# Point defects in crystals that contain phosphorus, calculated defect formation energy and density of states near the Fermi level

The table lists the defect formation energy and density of states near the Fermi level of 16 point defects in crystals that contain phosphorus, calculated with PBEsol in GPAW 26.7.0.

| crystal | crystal structure | defect | defect formation energy (eV) | DOS within 0.4 eV of the Fermi level (states/eV per atom) |
|---|---|---|---|---|
| MnP | Pnma | P-on-Mn antisite, cell of 32 atoms | 1.547 | 0.7 |
| Li2Fe2AsP | P4mm | Fe-on-As antisite, cell of 24 atoms | 3.538 | 0.6 |
| CsMn2P2 | I4/mmm | Mn vacancy, cell of 24 atoms | 1.683 | 0.6 |
| BaNi2P4 | I4/mmm | Ba vacancy, cell of 27 atoms | 3.960 | 0.4 |
| TaWMoP3 | P3m1 | H interstitial, cell of 25 atoms | 0.109 | 0.4 |
| MgCuPI | Pmm2 | P-on-Cu antisite, cell of 32 atoms | -0.245 | 0.4 |
| Nb4BP2C | P-3m1 | C vacancy, cell of 31 atoms | 2.040 | 0.3 |
| BaIr2P2 | I4/mmm | Ir-on-P antisite, cell of 25 atoms | 1.678 | 0.3 |
| NiMoP2 | P6_3/mmc | Ni interstitial, cell of 33 atoms | 1.045 | 0.3 |
| Hf2Si2PI | P4mm | Hf vacancy (next to 4 I and 4 Si), cell of 23 atoms | 1.976 | 0.3 |
| Ca2Cu6P5 | I4/mmm | P vacancy (site 1 of 3), cell of 25 atoms | 1.640 | 0.2 |
| SrCd2SbP | P3m1 | Sr vacancy, cell of 29 atoms | 3.687 | 0.2 |
| TaNbAsP | Cm | As-on-P antisite (site 1 of 2), cell of 24 atoms | 0.813 | 0.2 |
| BeGeAsP | R3m | Be vacancy, cell of 27 atoms | 2.180 | 0.2 |
| Al5AsP2N2 | R3m | Cu interstitial, cell of 31 atoms | 0.988 | 0.1 |
| AlB2As2P | P3m1 | Al vacancy (site 2 of 2), cell of 47 atoms | -0.620 | 0.1 |

The density of states near the Fermi level does not follow the defect formation energy in any clear way. The defect formation energy of the Mn vacancy in CsMn2P2, 1.683 eV, is close to that of the Ir-on-P antisite in BaIr2P2, 1.678 eV. Their densities of states near the Fermi level, 0.6 states/eV per atom and 0.3 states/eV per atom, are not. The defect formation energy is highest for the Ba vacancy in BaNi2P4 (3.960 eV) and lowest for the Al vacancy in AlB2As2P (-0.620 eV).

The energies below are for neutral defects, with the pure elements as the source and sink of exchanged atoms.